The table lists mean nearest-neighbour distance and density of states near the Fermi level for 9 crystals that contain arsenic, calculated with PBE in GPAW. The mean atomic mass is not a calculated result. It follows from the formula.

```
crystal    structure  mean nearest-neighbour distance (Å)  DOS within 0.2 eV of the Fermi level (states/eV per atom)  mean atomic mass (u)
BaAs2         P6/mmm                                 2.97                                                       0.52                    96
BaAgRhAs2      I-4m2                                 2.77                                                       0.74                   100
PdPtAsI         P3m1                                 2.70                                                       0.63                   126
NbAs       rock salt                                 2.63                                                       0.92                    84
GaSbAs2        P-4m2                                 2.60                                                       0.47                    85
VMnAs2         P-3m1                                 2.50                                                       0.74                    64
Mn2As         P4/nmm                                 2.44                                                       0.52                    62
In2BAs3         P3m1                                 2.39                                                       0.07                    78
Al2GaAsN2       P3m1                                 2.04                                                       0.19                    38
```

- BaAs2 has the largest mean nearest-neighbour distance in the table, 2.97 Å, and Al2GaAsN2 the smallest, 2.04 Å.
- Crystals with a higher mean atomic mass mostly have a larger mean nearest-neighbour distance as well.
- PdPtAsI does not fit this trend. Its mean atomic mass is higher than that of BaAs2 (126 u against 96 u), yet its mean nearest-neighbour distance is smaller (2.70 Å against 2.97 Å).